Density and density of states near the Fermi level across a set of crystals that contain gallium

In this section we turn to 17 crystals that contain gallium, whose density and density of states near the Fermi level were calculated with rev-vdW-DF2 using CP2K 2026.2 and are set out in the table below.

<table>
<tr><th>crystal</th><th>structure</th><th>density (g/cm³)</th><th>DOS within 0.2 eV of the Fermi level (states/eV per atom)</th></tr>
<tr><td>Y6ZnGaC2</td><td>Fm-3m</td><td>5.02</td><td>1.17</td></tr>
<tr><td>LaGa3Rh</td><td>I4mm</td><td>7.44</td><td>0.61</td></tr>
<tr><td>TiNbGa2</td><td>Pmmm</td><td>7.27</td><td>0.51</td></tr>
<tr><td>GaPt2</td><td>P-62m</td><td>16.74</td><td>0.51</td></tr>
<tr><td>CaGa2</td><td>R-3m</td><td>4.05</td><td>0.48</td></tr>
<tr><td>GaPd2</td><td>P-62m</td><td>10.45</td><td>0.46</td></tr>
<tr><td>Ga2Pt</td><td>antifluorite</td><td>10.28</td><td>0.43</td></tr>
<tr><td>TiGa5Co</td><td>P4/mmm</td><td>7.05</td><td>0.42</td></tr>
<tr><td>Ga2Ge2Te5</td><td>P-3m1</td><td>6.06</td><td>0.41</td></tr>
<tr><td>Li2GaRh</td><td>F-43m</td><td>5.78</td><td>0.34</td></tr>
<tr><td>GaPd</td><td>CsCl type</td><td>9.75</td><td>0.33</td></tr>
<tr><td>Li2GaIr</td><td>F-43m</td><td>8.57</td><td>0.29</td></tr>
<tr><td>GaAg2</td><td>P-62m</td><td>9.23</td><td>0.29</td></tr>
<tr><td>GaInSbAs</td><td>R3m</td><td>5.24</td><td>0.14</td></tr>
<tr><td>Ga2B2Sb3As</td><td>Pm</td><td>5.45</td><td>0.13</td></tr>
<tr><td>GaIn3Sb2P2</td><td>R3m</td><td>5.03</td><td>0.05</td></tr>
<tr><td>Ga2In2Sb3As</td><td>R3m</td><td>5.32</td><td>0.04</td></tr>
</table>

Among these crystals the density is highest for GaPt2, at 16.74 g/cm³, and lowest for CaGa2, at 4.05 g/cm³. In this table the density of states near the Fermi level does not follow the density in any evident manner. Although the density of Y6ZnGaC2 (5.02 g/cm³) is close to that of GaIn3Sb2P2 (5.03 g/cm³), the two are clearly apart in density of states near the Fermi level, with 1.17 states/eV per atom against 0.05 states/eV per atom. Grouping the crystals shows a mean density of 5.26 g/cm³ for the 4 that contain antimony, set against 8.28 g/cm³ for all the others.